**Table: formation energy, minimum direct gap and mean nearest-neighbour distance for crystals that contain zinc**

For 13 crystals that contain zinc, the formation energy, minimum direct gap and mean nearest-neighbour distance were computed with PBEsol in GPAW 26.7.0. The table shows them.

| crystal | structure | formation energy (eV/atom) | minimum direct gap (eV) | mean nearest-neighbour distance (Å) |
|---|---|---|---|---|
| CaZnF4 | Cmmm | -3.0608 | 4.9 | 2.0638 |
| Zn2Al3InO8 | R-3m | -2.3515 | 2.9 | 1.9516 |
| ZnF2 | P4_2/mnm | -2.2874 | 3.4 | 2.0266 |
| MgZnHF3 | Cmcm | -2.1597 | 5.2 | 1.8553 |
| TiZn2GeO6 | R3 | -2.0133 | 2.9 | 1.9060 |
| MgZn5O6 | R3 | -1.6642 | 1.1 | 1.9694 |
| ZnGeO3 | C2/m | -1.5970 | 1.6 | 1.8210 |
| Na2ZnSnSe3S | Cm | -0.7211 | 0.6 | 2.5438 |
| Zn4TeS3 | Cm | -0.6648 | 0.9 | 2.3611 |
| LiZnPSe4 | I-4 | -0.4795 | 2.0 | 2.2997 |
| ZnGa2S4 | Cccm | -0.4672 | 0.5 | 2.3604 |
| ZnAg2GeS4 | I-4 | -0.4001 | 0.8 | 2.3214 |
| ZnCd3Te4 | P-43m | -0.3799 | 0.8 | 2.7014 |

On the whole, the formation energy is lower where the minimum direct gap is larger. MgZnHF3 and Zn2Al3InO8 go against this. The minimum direct gap of MgZnHF3 is larger (5.2 eV against 2.9 eV), but its formation energy is higher (-2.1597 eV/atom against -2.3515 eV/atom). The 3 crystals that contain fluorine have a mean minimum direct gap of 4.5 eV. For the others the mean is 1.4 eV. Whether each of these crystals can actually be made is not something these calculations show. Some are known only on paper.